Computed band gaps for crystals that contain germanium

We calculated the band gaps of 14 crystals that contain germanium with HSEsol, using VASP 6.6.1, and collected the results in this table. Before these calculations, all structures had been relaxed with rev-vdW-DF2. No calculation is needed for the mean atomic mass, since the formula fixes it.

```json
[
  {"crystal": "GeBi4Te7", "structure": "P-3m1", "band gap (eV)": 0.67, "mean atomic mass (u)": 150},
  {"crystal": "GeSe", "structure": "Ibam", "band gap (eV)": 0.00, "mean atomic mass (u)": 76},
  {"crystal": "GeBi3SbS7", "structure": "P3m1", "band gap (eV)": 0.94, "mean atomic mass (u)": 87},
  {"crystal": "Sc4GeTe7", "structure": "P-3m1", "band gap (eV)": 1.08, "mean atomic mass (u)": 95},
  {"crystal": "Si2GeC", "structure": "P-6m2", "band gap (eV)": 0.00, "mean atomic mass (u)": 35},
  {"crystal": "GeBiSbTe4", "structure": "R3m", "band gap (eV)": 0.60, "mean atomic mass (u)": 131},
  {"crystal": "GeSnO2", "structure": "Cm", "band gap (eV)": 2.26, "mean atomic mass (u)": 56},
  {"crystal": "ScGaGe2Te5", "structure": "P3m1", "band gap (eV)": 0.00, "mean atomic mass (u)": 100},
  {"crystal": "Ga2Ge2Te5", "structure": "P-3m1", "band gap (eV)": 0.00, "mean atomic mass (u)": 103},
  {"crystal": "Ge2Sb2Te5", "structure": "P-3m1", "band gap (eV)": 0.43, "mean atomic mass (u)": 114},
  {"crystal": "InGe2BiTe5", "structure": "P3m1", "band gap (eV)": 0.47, "mean atomic mass (u)": 123},
  {"crystal": "GeSe", "structure": "R3m", "band gap (eV)": 0.63, "mean atomic mass (u)": 76},
  {"crystal": "Y2Ge2Te5", "structure": "P-3m1", "band gap (eV)": 1.25, "mean atomic mass (u)": 107},
  {"crystal": "Sc2Ge2S5", "structure": "P-3m1", "band gap (eV)": 1.32, "mean atomic mass (u)": 44}
]
```

There is no clear connection between the mean atomic mass and the band gap for these crystals.